# Values of electron affinity, ionisation energy and band gap for single layers

Here you'll find 8 single layers. For each, the electron affinity, ionisation energy and band gap were calculated with PBE+D3 in Quantum ESPRESSO 7.5. The structures used here come from an earlier relaxation with PBE.

```
crystal,electron affinity (eV),ionisation energy (eV),band gap (eV)
ZnCdBr4,3.87,7.1,3.28
SrBi2O4,1.95,4.7,2.79
CdHgBr4,4.93,7.1,2.14
As2SeS2,3.72,5.7,1.98
Bi2SeS2,3.83,5.1,1.28
MgSbSe3,4.89,6.0,1.12
BiSbSe3,5.00,5.6,0.64
GeSnSe4,5.56,5.8,0.27
```

There is a general tendency here: the electron affinity is mostly smaller where the band gap is larger. Not every pair fits. The band gap of ZnCdBr4 is larger than that of As2SeS2 (3.28 eV against 1.98 eV), and still the electron affinity of ZnCdBr4 is larger (3.87 eV against 3.72 eV). The same happens with CdHgBr4 and Bi2SeS2: CdHgBr4 has the larger band gap, 2.14 eV versus 1.28 eV, while its electron affinity is larger, 4.93 eV versus 3.83 eV. The band gap ranges from 0.27 eV for GeSnSe4 up to 3.28 eV for ZnCdBr4. On average, the band gap is 1.06 eV for the 5 crystals that contain selenium and 2.74 eV for the rest.